### Calculated Debye temperature and maximum zone-centre phonon frequency without LO shift of crystals of space group P4/nmm

For 10 crystals of space group P4/nmm, the Debye temperature and maximum zone-centre phonon frequency without LO shift were calculated with VASP at the PBEsol level and are given in the table.

\begin{tabular}{lrr}
\hline
crystal & elastic Debye temperature (K) & max. phonon at Γ, no LO shift (cm⁻¹) \\
\hline
ZrSiO & 642.9 & 514.28 \\
WO3 & 524.1 & 1035.17 \\
MgCuP & 443.1 & 343.96 \\
NiPd & 384.5 & 262.75 \\
HfTaN & 332.9 & 527.70 \\
HfAg & 269.6 & 166.13 \\
LaAgSb2 & 238.3 & 160.46 \\
BaMgGa & 203.2 & 226.51 \\
CsMgSb & 170.2 & 252.98 \\
RbCdSb & 155.8 & 142.64 \\
\hline
\end{tabular}

Crystals with a higher maximum zone-centre phonon frequency without LO shift mostly also have a higher Debye temperature. This does not hold for HfTaN and MgCuP: HfTaN has the higher maximum zone-centre phonon frequency without LO shift of the two, 527.70 cm⁻¹ compared with 343.96 cm⁻¹, while its Debye temperature of 332.9 K is lower than the 443.1 K of MgCuP. The mean maximum zone-centre phonon frequency without LO shift is 185.36 cm⁻¹ for the 3 crystals that contain antimony and 439.50 cm⁻¹ for all other crystals in the table.